Using FLEUR at the revPBE level, we obtain the effective electron mass and band gap for 7 crystals that contain gallium. The table below summarizes them. The crystal structures used here come from an earlier relaxation with PBE. We derive the mean atomic mass from the formula alone, not from the calculations.

\begin{tabular}{lrrrr}
\hline
crystal & structure & electron mass (mₑ) & band gap (eV) & mean atomic mass (u) \\
\hline
ScGaO3 & R32 & 0.436 & 3.751 & 33 \\
GaBP2 & R3m & 0.328 & 0.535 & 36 \\
GaN & wurtzite & 0.158 & 1.768 & 42 \\
CaGaGeH & P3m1 & 0.217 & 0.514 & 46 \\
GaInO3 & R-3 & 0.174 & 1.593 & 47 \\
GaInCu2O4 & P-3m1 & 0.455 & 0.340 & 47 \\
YGaP2 & P-4m2 & 0.395 & 0.352 & 55 \\
\hline
\end{tabular}

Crystals with a higher mean atomic mass mostly have a smaller band gap. Compare GaInO3 with CaGaGeH. The mean atomic mass of GaInO3 is higher (47 u against 46 u), while its band gap is larger (1.593 eV against 0.514 eV). Among these crystals, ScGaO3 has the largest band gap, 3.751 eV, and GaInCu2O4 the smallest, 0.340 eV. The mean band gap is 1.895 eV among the 3 crystals that contain oxygen and 0.792 eV among the others.